Formation energy, density and volume per atom of crystals that contain palladium

The following table gathers 8 crystals that contain palladium, together with their formation energy, density and volume per atom as calculated at the PBEsol level in GPAW 26.7.0. Unlike the other columns, the mean atomic mass was not calculated but simply follows from the formula of each crystal.

```json
[
  {"crystal": "CsRbPdBrCl5", "structure": "Imm2", "mean atomic mass (u)": 64.66, "formation energy (eV/atom)": -1.26, "density (g/cm³)": 3.79, "volume per atom (Å³)": 28.346},
  {"crystal": "InNiAuPd", "structure": "P3m1", "mean atomic mass (u)": 119.23, "formation energy (eV/atom)": 0.10, "density (g/cm³)": 12.44, "volume per atom (Å³)": 15.918},
  {"crystal": "PdPt3Ge4", "structure": "Pm", "mean atomic mass (u)": 122.77, "formation energy (eV/atom)": -0.52, "density (g/cm³)": 12.67, "volume per atom (Å³)": 16.096},
  {"crystal": "YPd3Ge", "structure": "P4mm", "mean atomic mass (u)": 96.16, "formation energy (eV/atom)": -0.78, "density (g/cm³)": 8.97, "volume per atom (Å³)": 17.799},
  {"crystal": "Ti4PdPt3Si4", "structure": "P-43m", "mean atomic mass (u)": 82.96, "formation energy (eV/atom)": -0.90, "density (g/cm³)": 8.31, "volume per atom (Å³)": 16.582},
  {"crystal": "CoPdPt6Si8", "structure": "Pm", "mean atomic mass (u)": 97.53, "formation energy (eV/atom)": -0.70, "density (g/cm³)": 11.21, "volume per atom (Å³)": 14.444},
  {"crystal": "HfPd2Si2", "structure": "I4/mmm", "mean atomic mass (u)": 89.50, "formation energy (eV/atom)": -0.76, "density (g/cm³)": 9.62, "volume per atom (Å³)": 15.453},
  {"crystal": "Ni3PdSi2Ge2", "structure": "Pm", "mean atomic mass (u)": 60.49, "formation energy (eV/atom)": -0.48, "density (g/cm³)": 7.61, "volume per atom (Å³)": 13.202}
]
```

- The volume per atom ranges from 13.202 Å³ for Ni3PdSi2Ge2 up to 28.346 Å³ for CsRbPdBrCl5.
- Crystals with a larger volume per atom tend to have a lower formation energy.
- Not every pair follows the trend. Compare InNiAuPd and CoPdPt6Si8: the volume per atom is 15.918 Å³ for InNiAuPd and 14.444 Å³ for CoPdPt6Si8, while the formation energy is 0.10 eV/atom and -0.70 eV/atom, so here the formation energy is higher for the crystal whose volume per atom is larger.
- The 4 crystals that contain silicon have a mean volume per atom of 14.920 Å³, while the others average 19.540 Å³.

Calculations of this kind do not show whether all of these crystals can actually be made, and some of them exist only on paper.